In SIESTA 5.4.2, with PBEsol, the elastic constant C44, volume per atom, shear modulus and elastic constant C12 were calculated for 6 crystals of two elements, and the table reports the results.

| crystal | structure | C44 (GPa) | volume per atom (Å³) | shear modulus (GPa) | C12 (GPa) |
|---|---|---|---|---|---|
| AgPt3 | Cu3Au type | 99.09 | 15.3 | 69.3 | 208.9 |
| ScRu | CsCl type | 51.06 | 15.9 | 60.4 | 109.5 |
| AgCl | rock salt | 2.87 | 20.4 | 7.5 | 39.9 |
| ScTe | NiAs type | 67.80 | 24.7 | 34.3 | 40.8 |
| CaB6 | Pm-3m | 31.59 | 10.3 | 76.5 | 5.5 |
| TlPb | R-3m | 5.92 | 29.9 | 7.3 | 32.8 |

Taken over the whole table, a smaller volume per atom is mostly found together with a higher shear modulus. An exception is ScTe against AgCl: ScTe has the higher shear modulus of the two (34.3 GPa against 7.5 GPa), yet its volume per atom of 24.7 Å³ is larger than that of AgCl (20.4 Å³).